## Calculated band gap and formation energy of crystals of space group Cm

The table brings together 8 crystals of space group Cm and their band gap and formation energy, every figure the result of a calculation with r2SCAN, run in GPAW.

| crystal | band gap (eV) | formation energy (eV/atom) |
|---|---|---|
| Nb3V2N5 | 0.00 | -1.29 |
| Pt3IrSi4 | 0.00 | -0.72 |
| Si5Ge6Sn | 0.50 | 0.05 |
| Cu4SiSnTe6 | 0.00 | -0.15 |
| Si6Ge5C | 0.36 | 0.12 |
| B4AsN3 | 0.26 | -0.37 |
| TaWMoP3 | 0.00 | -0.70 |
| ZnInCuSe3 | 0.19 | -0.64 |

The band gap and the formation energy move together for most of these crystals, a larger band gap generally coming with a higher formation energy. The comparison of ZnInCuSe3 with Cu4SiSnTe6 goes against the trend. With 0.19 eV to 0.00 eV, ZnInCuSe3 has the larger band gap, but with -0.64 eV/atom to -0.15 eV/atom, its formation energy is the lower of the two.